Below are calculated values of maximum gap near the Fermi level and maximum atomic spin moment for 8 point defects in crystals that contain bromine. The calculations used HSE06 in VASP. The crystal structures had been relaxed with PBEsol before these calculations.

\begin{tabular}{lrrrr}
\hline
crystal & crystal structure & defect & max. gap near the Fermi level (eV) & max. spin moment of an atom (μB) \\
\hline
K2BrCl & P4/mmm & Li interstitial, cell of 33 atoms & 5.603 & 0.01 \\
RbKIBr & P4/mmm & Br vacancy, cell of 31 atoms & 4.176 & 0.01 \\
Na5BrCl4 & R-3m & Cl vacancy (site 1 of 2), cell of 29 atoms & 3.486 & 0.02 \\
Li4BrCl3 & C2/m & Li vacancy (next to 1 Br and 5 Cl), +3\% biaxial strain in the (001) plane, cell of 31 atoms & 6.581 & 0.21 \\
LiBrO4 & – & S-doped, sheet, cell of 24 atoms & 3.806 & 0.23 \\
NaAgBr2 & R-3m & S-doped, cell of 28 atoms & 2.474 & 0.29 \\
AuBr & – & 12.5\% Te, sheet & 1.876 & 0.43 \\
CsRbIBr & P4/mmm & 25\% Te & 2.712 & 0.47 \\
\hline
\end{tabular}

The largest maximum gap near the Fermi level here is 6.581 eV, for the Li vacancy in Li4BrCl3. The smallest is 1.876 eV, for AuBr with 12.5% Te. In this table, the maximum gap near the Fermi level tends to be smaller where the maximum atomic spin moment is larger.

The Li vacancy in Li4BrCl3 and the Br vacancy in RbKIBr do not fit the tendency. The maximum atomic spin moment is 0.21 μB for the Li vacancy in Li4BrCl3 and 0.01 μB for the Br vacancy in RbKIBr. The maximum gap near the Fermi level is 6.581 eV for the Li vacancy in Li4BrCl3 and 4.176 eV for the Br vacancy in RbKIBr, so the maximum gap near the Fermi level of the Li vacancy in Li4BrCl3 is larger. The mean maximum gap near the Fermi level is 5.223 eV for the 3 crystals that contain chlorine. It is 3.009 eV for the remaining ones.